## Table of elastic constant C12 and density for crystals that contain tin

Here we collect calculated elastic constant C12 and density for 6 crystals that contain tin. The calculations used PET-OMat-S and were run in UPET.

```
crystal           C12 (GPa)  density (g/cm³)
Mg2SnS3 (P-3m1)       37.90            3.593
CsNaSnN2 (P-4m2)      43.06            4.441
CuAgSn2 (P-6m2)       63.14            7.804
Cr3Sn (P6_3/mmc)     125.18            8.051
HfTiSnN3 (I4mm)      124.71            8.961
Cu2Ag7Sn3 (P3m1)      82.17            8.974
```

The elastic constant C12 and the density tend to go together in this table: a higher elastic constant C12 usually comes with a higher density. The trend does not hold for Cr3Sn and Cu2Ag7Sn3. The elastic constant C12 is 125.18 GPa for Cr3Sn and 82.17 GPa for Cu2Ag7Sn3, while the density is 8.051 g/cm³ and 8.974 g/cm³ respectively, so the density of Cr3Sn is lower.